**Crystals that contain molybdenum: volume per atom and c-axis Drude plasma energy**

Listed here are 10 crystals that contain molybdenum with their volume per atom and c-axis Drude plasma energy. I obtained every value from PBEsol calculations run in the unnamed code.

| crystal | structure | volume per atom (Å³) | c-axis Drude plasma energy (eV) |
|---|---|---|---|
| Ti2TaMo3 | P4/mmm | 15.674 | 7.2 |
| W4Mo | R-3m | 15.619 | 7.8 |
| TiMoSi | I4_1md | 15.789 | 2.2 |
| Ta3Mo2 | I4/mmm | 16.571 | 6.4 |
| HfMoC | P3m1 | 13.803 | 2.2 |
| TaMoCN | P4/mmm | 10.367 | 5.8 |
| VMoC2 | P-3m1 | 9.691 | 5.0 |
| IrMo3 | P-6m2 | 15.081 | 5.2 |
| W2MoN3 | P-6m2 | 10.028 | 7.1 |
| VMoN | I4_1md | 10.943 | 3.7 |

- There is no evident tendency linking c-axis Drude plasma energy and volume per atom among these entries.
- I find a mean c-axis Drude plasma energy of 6.5 eV for the 3 crystals that contain tantalum and of 4.7 eV for the remainder.
- With c-axis Drude plasma energy values of 7.2 eV and 7.1 eV, Ti2TaMo3 and W2MoN3 are almost equal in this respect, yet their volume per atom differs clearly: 15.674 Å³ against 10.028 Å³.